### Ionisation energy and minimum direct gap of films that contain sodium

For 6 films that contain sodium, the table gives the ionisation energy and minimum direct gap as calculated with revTPSS in VASP. The geometries used here were relaxed with PBEsol beforehand.

| crystal | crystal structure | film | ionisation energy (eV) | minimum direct gap (eV) |
|---|---|---|---|---|
| Na4HgP2(11-20) | R-3m | 9.9 Å | 3.5 | 1.038 |
| Na3AlP2(001) | Ibam | 4.5 Å | 2.8 | 1.229 |
| Na3Sb(0001) | P6_3/mmc | 14.2 Å | 2.8 | 0.744 |
| NaClO3(001) | P2_1/m | 6.2 Å | 6.8 | 5.747 |
| NaSi2N3(110) | Cmc2_1 | 14.3 Å | 4.4 | 3.453 |
| Na2Ag5Br7(110) | – | 14 Å, Na at the surface | 4.5 | 1.640 |

On the whole, the minimum direct gap is larger where the ionisation energy is higher. Na4HgP2(11-20) and Na3AlP2(001) are an exception. With 3.5 eV against 2.8 eV, Na4HgP2(11-20) has the higher ionisation energy, yet its minimum direct gap of 1.038 eV is smaller than the 1.229 eV of Na3AlP2(001).